## Results for point defects in crystals that contain chromium: outward shift of the neighbours and maximum atomic spin moment

We have now completed PBEsol calculations in VASP for 11 point defects in crystals that contain chromium, and the table below gives the resulting outward shift of the neighbours and maximum atomic spin moment for each of them.

```
crystal   crystal structure                                      defect  mean outward shift of neighbours (Å)  max. spin moment of an atom (μB)
TaCrO4                 Cmmm                Ta vacancy, cell of 23 atoms                                 0.206                              1.97
Cr2CdSe4             spinel         Cd-on-Cr antisite, cell of 28 atoms                                 0.203                              2.94
CrGeTe3                   –  Te-on-Cr antisite, sheet, cell of 30 atoms                                 0.267                              2.86
CrSb2                I4/mcm         Sb-on-Cr antisite, cell of 24 atoms                                 0.139                              2.22
MnCrO4                 Cmmm                Mn vacancy, cell of 23 atoms                                 0.206                              2.44
Li3CrO4              Pmn2_1         Li-on-Cr antisite, cell of 32 atoms                                 0.201                              0.54
CrN                  I4/mmm                Cr vacancy, cell of 31 atoms                                 0.052                              2.08
CrFeO3                  R32                Fe vacancy, cell of 39 atoms                                 0.098                              3.56
CrCuS2                  R3m         Cr-on-Cu antisite, cell of 28 atoms                                 0.004                              3.04
Cr2FeS4              spinel                 S vacancy, cell of 27 atoms                                 0.139                              2.84
Cr3Pt                 Pm-3n                Pt vacancy, cell of 31 atoms                                -0.152                              0.22
```

We see no clear relation between the outward shift of the neighbours and the maximum atomic spin moment in this table. Of all the entries, the Te-on-Cr antisite in CrGeTe3 shows the largest outward shift of the neighbours, namely 0.267 Å, and the Pt vacancy in Cr3Pt the smallest, namely -0.152 Å.